**Results for crystals that contain sulfur: minimum direct gaps**

We calculate the minimum direct gaps of 11 crystals that contain sulfur with LDA in FLEUR MaX-R8.1, and the table below gives the results. The crystal structures come from an earlier relaxation with HSE06+D3. We add the mean atomic mass from the formula. It is not a result of the calculations.

```
crystal          minimum direct gap (eV)  mean atomic mass (u)
CS2 (Cmce)                           3.2                  25.4
CS2 (rutile)                         3.0                  25.4
AlS (P6_3/mmc)                       2.3                  29.5
GaS (P6_3/mmc)                       1.5                  50.9
GaS (R-3m)                           1.4                  50.9
MoS2 (R3m)                           1.8                  53.4
MoS2 (P6_3/mmc)                      1.7                  53.4
Zr3SeS5 (R3)                         1.2                  57.0
WS2 (R3m)                            1.9                  82.7
W2TeSe2S (P3m1)                      0.9                 114.2
HgS (P3_221)                         1.5                 116.3
```

We see mean atomic mass and minimum direct gap move in opposite directions in most rows: a crystal with a higher mean atomic mass usually has a smaller minimum direct gap. The tendency does not hold for WS2 and GaS (R-3m). Although WS2 has the higher mean atomic mass of the two, 82.7 u against 50.9 u, its minimum direct gap of 1.9 eV is larger than the 1.4 eV of GaS (R-3m). Of all entries, CS2 (Cmce) shows the largest minimum direct gap (3.2 eV) and W2TeSe2S the smallest minimum direct gap (0.9 eV).